### Comparison of crystals that contain gallium by volume per atom and formation energy

We calculated the volume per atom and formation energy for 17 crystals that contain gallium using LDA in CP2K, and the results are gathered in the table. Unlike the other columns, the mean atomic mass comes from the formula alone and needs no calculation.

| crystal | volume per atom (Å³) | formation energy (eV/atom) | mean atomic mass (u) |
|---|---|---|---|
| Ga2GeTe4 (R3m) | 25.81 | -0.1765 | 103 |
| GaAlSb2 (R-3m) | 22.79 | 0.0160 | 85 |
| Y6GaPbC2 (P4/mmm) | 21.79 | -0.6176 | 83 |
| Ga2In4As3N3 (P3m1) | 19.27 | -0.0586 | 72 |
| YAl2Ga2InAs6 (Cm) | 24.61 | -0.3996 | 71 |
| GaInAsN (Pm) | 18.36 | -0.1096 | 68 |
| Ga2SeS (Cm) | 22.16 | -0.6646 | 63 |
| GaAlAs2 (Pm) | 22.26 | -0.4036 | 62 |
| AlGa2As2P (C2) | 21.39 | -0.4170 | 58 |
| Ga5AsP3N (R3m) | 18.45 | -0.3115 | 53 |
| GaCuS2 (Pmn2_1) | 15.28 | -0.3777 | 49 |
| AlGa2P3 (P-3m1) | 16.10 | -0.1643 | 43 |
| YAl2Ga2InN6 (Cm) | 12.48 | -1.0683 | 40 |
| AlGa5N6 (P3m1) | 11.05 | -0.9663 | 38 |
| Y2Sc5GaN8 (C222) | 11.58 | -1.9883 | 37 |
| GaSiGeO6 (P2) | 15.81 | -1.9495 | 30 |
| Al5GaN6 (P31m) | 10.33 | -1.6204 | 24 |

At 25.81 Å³, Ga2GeTe4 tops the table in volume per atom, while Al5GaN6 sits at the bottom with 10.33 Å³. Looking down the table, you will see that a higher mean atomic mass mostly comes with a larger volume per atom, although not in every case.

Compare GaAlAs2 with Ga2In4As3N3. The volume per atom is 22.26 Å³ for GaAlAs2 and 19.27 Å³ for Ga2In4As3N3, so GaAlAs2 has the larger volume per atom. Even so, its mean atomic mass is lower: 62 u against 72 u. A further case is AlGa2As2P compared with GaInAsN: AlGa2As2P has a larger volume per atom, 21.39 Å³ against 18.36 Å³, but a mean atomic mass that is lower, 58 u against 68 u. Averaged over the 7 crystals that contain nitrogen, the volume per atom is 14.50 Å³, compared with 20.80 Å³ for the rest.